Point defects in crystals that contain titanium: distance to the site's neighbours and change in volume per atom

We calculated distance to the site's neighbours and change in volume per atom for 8 point defects in crystals that contain titanium. The runs used SevenNet-l3i5 in SevenNet. Results are in the table.

| crystal | crystal structure | defect | mean distance to neighbours (Å) | change in volume (%) |
|---|---|---|---|---|
| Ti5VO10 | Amm2 | 10% N | 2.004 | −1.10 |
| Ti5CN4 | R-3m | 6.67% Zr | 2.201 | 1.79 |
| Ti3Nb3Al2C4 | P-3m1 | 25% Zn | 2.987 | −0.37 |
| Ti2AlN | P6_3/mmc | P-doped, cell of 32 atoms | 2.291 | 3.80 |
| Ti5Ge3N | P6_3/mcm | C-doped, cell of 36 atoms | 2.178 | 0.53 |
| Ti3Nb2CN4 | C2/m | 11.1% Hf | 2.201 | 1.52 |
| BaSrTi2O6 | Cm | La-doped, cell of 40 atoms | 2.757 | −0.72 |
| Ti4NbN5 | Immm | 20% O | 2.215 | 0.97 |

Knowing the distance to the site's neighbours of a crystal in this table does not help predict its change in volume per atom.